The table lists effective electron mass, mean nearest-neighbour distance, bulk modulus and Young's modulus for 6 crystals that contain nickel. We compute all values with r2SCAN in GPAW.

```
crystal,electron mass (mₑ),mean nearest-neighbour distance (Å),bulk modulus (GPa),Young's modulus (GPa)
YNiSb,0.8,2.74,98.48,153
HfNiGe,0.7,2.52,159.15,234
TiNiGe,0.9,2.43,162.44,237
ScNiSb,0.8,2.63,113.10,183
HfNiSi,0.7,2.49,167.16,245
LuNiSb,0.7,2.69,106.31,170
```

The bulk modulus spans from 98.48 GPa for YNiSb to 167.16 GPa for HfNiSi. We find no exception: ranked by bulk modulus, the crystals stand in the same order as ranked by Young's modulus.